**Calculated Young's modulus and mean nearest-neighbour distance of crystals of space group Pm-3m**

In the table that follows, each of 9 crystals of space group Pm-3m is listed with its Young's modulus and mean nearest-neighbour distance, as calculated in VASP with AM05.

| crystal | Young's modulus (GPa) | mean nearest-neighbour distance (Å) |
|---|---|---|
| CaB6 | 213.1 | 1.863 |
| LaB6 | 321.4 | 1.846 |
| Ti4C3N | 498.9 | 2.133 |
| Bi | 46.7 | 3.228 |
| Sn | 35.6 | 3.035 |
| Sb | 63.1 | 3.062 |
| BaB6 | 308.4 | 1.934 |
| La3ZrO | 84.0 | 2.712 |
| TaMo3C4 | 496.7 | 2.175 |

The mean nearest-neighbour distance is largest for Bi, at 3.228 Å, and smallest for LaB6, at 1.846 Å. The mean nearest-neighbour distance and the Young's modulus tend to move in opposite directions: where the mean nearest-neighbour distance is larger, the Young's modulus is usually lower. One exception is TaMo3C4 compared with CaB6. Its mean nearest-neighbour distance of 2.175 Å exceeds the 1.863 Å of CaB6, while its Young's modulus of 496.7 GPa is higher than the 213.1 GPa of CaB6. The same kind of reversal occurs for Ti4C3N relative to LaB6. Here Ti4C3N is the crystal with the larger mean nearest-neighbour distance, 2.133 Å as opposed to 1.846 Å, while its Young's modulus turns out to be higher than that of LaB6 (498.9 GPa against 321.4 GPa).